Calculated maximum atomic spin moment and degree of spin polarisation near the Fermi level for crystals that contain cobalt

Table of maximum atomic spin moment and degree of spin polarisation near the Fermi level for 9 crystals that contain cobalt. The calculations were done in VASP with PBE. Structures come from an earlier relaxation with PBEsol.

| crystal | max. spin moment of an atom (μB) | degree of spin polarisation (%) |
|---|---|---|
| MnFe3Co2Pt2 (Pmmm) | 3.00 | 16 |
| Fe2Co4GePb (P4/mmm) | 2.80 | 35 |
| FeCo2 (I4/mmm) | 2.49 | 48 |
| CoPd2Rh (C2/m) | 2.01 | 36 |
| CoNiCu (Imm2) | 1.65 | 74 |
| Co2Ni2Cu (R-3m) | 1.59 | 71 |
| In2Co3Ag3Bi2 (Pmm2) | 1.25 | 34 |
| AlCoCu (Imma) | 0.98 | 22 |
| Co3PtSiS2 (R-3m) | 0.73 | 2 |

The degree of spin polarisation near the Fermi level of CoNiCu is highest in the table at 74 %, while that of Co3PtSiS2 is lowest at 2 %. Degree of spin polarisation near the Fermi level and maximum atomic spin moment look unrelated in this set, at least as far as we can tell from the table. Splitting the table: the 3 crystals that contain copper average 56 % in degree of spin polarisation near the Fermi level, the rest 28 %.